Using VASP 6.6.1 with r2SCAN-L, I obtained mean nearest-neighbour distance and formation energy for 10 crystals that contain nickel. These are listed in the table.

| crystal | structure | mean nearest-neighbour distance (Å) | formation energy (eV/atom) |
|---|---|---|---|
| CaNiO2 | P4/mmm | 2.031 | −2.05 |
| CoNiSi2 | Pmc2_1 | 2.267 | −0.43 |
| NiIrSi2 | Pmc2_1 | 2.333 | −0.52 |
| Ni2Pd2SiGe | P4mm | 2.356 | −0.49 |
| Ni2Pt2SiGe | P4mm | 2.357 | −0.45 |
| AlNi2 | I4/mmm | 2.439 | −0.44 |
| Co6NiPd | Pmm2 | 2.459 | 0.04 |
| FeNi | P4/mmm | 2.504 | −0.07 |
| Al4Ni3Pt | Cmmm | 2.507 | −0.72 |
| Al3NiIrRu | P4mm | 2.541 | −0.81 |

The formation energy and the mean nearest-neighbour distance do not appear to be related in any clear way here. The largest value of mean nearest-neighbour distance in this set, 2.541 Å, is that of Al3NiIrRu. The smallest, 2.031 Å, is that of CaNiO2.